Mean nearest-neighbour distance and surface energy of films with (0001) faces

The 13 films with (0001) faces in the table come with their mean nearest-neighbour distance and surface energy. These are EAM results from LAMMPS 22 Jul 2025.

```
crystal       crystal structure    film  mean nearest-neighbour distance (Å)  surface energy (J/m²)
Co(0001)                    hcp  18.1 Å                                2.479                   2.31
TaCo3(0001)                R-3m  16.4 Å                                2.543                   2.03
W4Mo(0001)                 R-3m   4.6 Å                                2.626                   3.36
WMo3(0001)                 R-3m   5.5 Å                                2.641                   2.91
Ru(0001)                    hcp   4.2 Å                                2.682                   3.03
WMo2(0001)            CdI2 type  13.6 Å                                2.689                   2.89
TiTa2(0001)               P-3m1   5.7 Å                                2.691                   2.32
Re(0001)               P6_3/mmc  11.2 Å                                2.722                   2.25
Zr2Ta3(0001)               R-3m   4.9 Å                                2.777                   1.91
Au(0001)               P6_3/mmc   7.2 Å                                2.812                   0.79
Ag(0001)               P6_3/mmc   4.8 Å                                2.843                   0.61
Zr(0001)                    hcp   5.2 Å                                3.094                   1.52
Pb(0001)                    hcp  11.7 Å                                3.437                   0.35
```

A larger mean nearest-neighbour distance mostly goes with a lower surface energy here. Compare Ru(0001) (mean nearest-neighbour distance 2.682 Å, surface energy 3.03 J/m²) with Co(0001) (mean nearest-neighbour distance 2.479 Å, surface energy 2.31 J/m²). Here the crystal with the larger mean nearest-neighbour distance has the higher surface energy. The mean surface energy is 3.05 J/m² for the 3 crystals that contain molybdenum. It is 1.71 J/m² for all other entries. The surface energy ranges from 0.35 J/m² for Pb(0001) to 3.36 J/m² for W4Mo(0001).